Band gap, lattice parameter a and density in a set of crystals of space group P3m1 that contain lead

The 12 crystals of space group P3m1 that contain lead in the table below are compared by their band gap, lattice parameter a and density, which were computed with the unnamed plane-wave code at the r2SCAN+rVV10 level. Unlike the other columns, the mean atomic mass was not calculated but taken from the formula of each crystal.

```json
[
  {"crystal": "GeSn2Pb5", "band gap (eV)": 0.00, "a (Å)": 4.69, "mean atomic mass (u)": 168.26, "density (g/cm³)": 7.6},
  {"crystal": "HgPbTe2", "band gap (eV)": 0.59, "a (Å)": 4.58, "mean atomic mass (u)": 165.75, "density (g/cm³)": 6.9},
  {"crystal": "ZnPbTe2", "band gap (eV)": 0.63, "a (Å)": 4.33, "mean atomic mass (u)": 131.94, "density (g/cm³)": 6.1},
  {"crystal": "HgPbSe2", "band gap (eV)": 0.69, "a (Å)": 4.33, "mean atomic mass (u)": 141.43, "density (g/cm³)": 7.0},
  {"crystal": "HgPbS2", "band gap (eV)": 0.99, "a (Å)": 4.18, "mean atomic mass (u)": 117.98, "density (g/cm³)": 6.6},
  {"crystal": "ZnPbSe2", "band gap (eV)": 0.79, "a (Å)": 4.05, "mean atomic mass (u)": 107.63, "density (g/cm³)": 6.1},
  {"crystal": "ZnPbS2", "band gap (eV)": 0.96, "a (Å)": 3.88, "mean atomic mass (u)": 84.17, "density (g/cm³)": 5.4},
  {"crystal": "Si4Ge5Pb2C", "band gap (eV)": 0.00, "a (Å)": 3.45, "mean atomic mass (u)": 75.16, "density (g/cm³)": 5.8},
  {"crystal": "SiPb3C2", "band gap (eV)": 0.00, "a (Å)": 3.33, "mean atomic mass (u)": 112.28, "density (g/cm³)": 9.2},
  {"crystal": "Si2Ge2PbC", "band gap (eV)": 0.00, "a (Å)": 3.23, "mean atomic mass (u)": 70.11, "density (g/cm³)": 6.2},
  {"crystal": "Si3PbC4", "band gap (eV)": 0.47, "a (Å)": 3.22, "mean atomic mass (u)": 42.44, "density (g/cm³)": 5.8},
  {"crystal": "Si3SnPbC3", "band gap (eV)": 0.00, "a (Å)": 3.22, "mean atomic mass (u)": 55.77, "density (g/cm³)": 5.8}
]
```

There is a tendency in the table for a larger lattice parameter a to go together with a higher mean atomic mass, even if not every crystal fits it. ZnPbS2 does not follow this trend, however: its lattice parameter a is larger than that of SiPb3C2 (3.88 Å against 3.33 Å), yet its mean atomic mass, 84.17 u, is lower than the 112.28 u of SiPb3C2. When only one element is changed down a group, as in HgPbS2 4.18 Å, HgPbSe2 4.33 Å, HgPbTe2 4.58 Å, the lattice parameter a goes up at every step. A mean lattice parameter a of 3.29 Å is found for the 5 crystals that contain carbon, against 4.29 Å for all the others.